**Films with (100) faces: ionisation energy, minimum direct gap and electron affinity**

The table below lists ionisation energy, minimum direct gap and electron affinity for 9 films with (100) faces. All values were calculated with LDA in VASP 6.6.1. Before these calculations, the structures were relaxed with PBEsol.

```
crystal         crystal structure             film  ionisation energy (eV)  minimum direct gap (eV)  electron affinity (eV)
Al4GaAs5(100)                Imm2            6.0 Å                   5.479                     0.52                     5.3
Pb5Te2Se3(100)               C2/m           19.1 Å                   4.928                     0.67                     4.3
Ga3AsP2(100)                I-4m2            5.8 Å                   5.372                     0.71                     5.2
Al2AsP(100)                Pmn2_1            9.9 Å                   5.695                     0.81                     4.9
GeSn(100)                    Pmma  6.5 Å, H-capped                   4.694                     1.16                     3.9
HfSnO4(100)                  Cmmm            6.8 Å                   8.045                     1.76                     6.3
RbLiSe(100)                P4/nmm           11.4 Å                   4.208                     2.00                     2.3
SiGeO4(100)               P-42_1m            8.6 Å                   8.766                     2.87                     5.9
ZrO2(100)                P4_2/nmc            3.6 Å                   6.465                     3.58                     3.0
```

SiGeO4(100) comes out with the highest ionisation energy, 8.766 eV. At the other end is RbLiSe(100), with 4.208 eV. Crystals with a larger electron affinity mostly have a higher ionisation energy as well. It is a tendency, not a strict rule. Ga3AsP2(100) is one case that doesn't fit. Its electron affinity of 5.2 eV is larger than the 3.0 eV of ZrO2(100). Its ionisation energy of 5.372 eV is lower than the 6.465 eV of ZrO2(100).